The band gaps of crystals of space group P3m1 that contain sulfur

The table lists 11 crystals of space group P3m1 that contain sulfur together with their band gaps, calculated with LAK in VASP. The crystal structures were relaxed beforehand, with PBEsol. Do not count the mean atomic mass among the results. You can work it out from the formula.

| crystal | mean atomic mass (u) | band gap (eV) |
|---|---|---|
| Mg3CdS4 | 39 | 3.3 |
| Cd5HgS6 | 80 | 1.4 |
| Cd5HgSeS5 | 83 | 1.2 |
| Zn6TeS5 | 57 | 1.0 |
| Cd2TeS | 96 | 0.7 |
| Zn3HgTe2S2 | 90 | 0.5 |
| Cd6TeS5 | 80 | 0.3 |
| Zn3Hg3SeS5 | 86 | 0.3 |
| Ge2SnS3 | 60 | 0.2 |
| Zn4As2S | 63 | 0.0 |
| Ca4As2S | 49 | 0.0 |

Look at the band gap and mean atomic mass columns side by side. No clear trend appears in this set. In this table, 5 crystals contain cadmium. Their mean band gap is 1.4 eV. The remaining crystals average 0.3 eV.